**Distance to the site's neighbours and density of states near the Fermi level computed for point defects in crystals that contain rhenium**

This table lists the distance to the site's neighbours and density of states near the Fermi level of 10 point defects in crystals that contain rhenium, calculated with PBE in the unnamed code.

```
crystal,crystal structure,defect,mean distance to neighbours (Å),DOS within 0.4 eV of the Fermi level (states/eV per atom)
ReMoO6,P4mm,"Ta-doped, cell of 32 atoms",1.991,0.16
ScNb3Re2,Imm2,"Zr-doped, cell of 36 atoms",3.187,0.59
Pd3Ru3Re2,C2/m,"Fe-doped, cell of 32 atoms",2.724,1.09
Re2C,P6_3/mmc,"N-doped, cell of 24 atoms",2.174,0.26
Sr2MgReO6,Fm-3m,"S-doped, cell of 40 atoms",2.275,0.30
ScTaNb2Re2,Imm2,8.33% Zr,2.734,0.56
ReB2,P6_3/mmc,"Se-doped, cell of 24 atoms",2.103,0.16
HgReO3,cubic perovskite,"In-doped, cell of 40 atoms",2.124,0.54
Re7B3,P6_3mc,16.7% S,2.322,0.59
NbReSi,P-62m,"Al-doped, cell of 27 atoms",2.482,0.54
```

A higher density of states near the Fermi level goes, for most of the crystals, with a larger distance to the site's neighbours. Fe-doped Pd3Ru3Re2 and Zr-doped ScNb3Re2 run against the tendency: with a density of states near the Fermi level of 1.09 states/eV per atom against 0.59 states/eV per atom, Fe-doped Pd3Ru3Re2 has the higher density of states near the Fermi level, whereas its distance to the site's neighbours, 2.724 Å against 3.187 Å, is smaller. Zr-doped ScNb3Re2 shows the largest distance to the site's neighbours in the set, 3.187 Å, while Ta-doped ReMoO6 shows the smallest, 1.991 Å.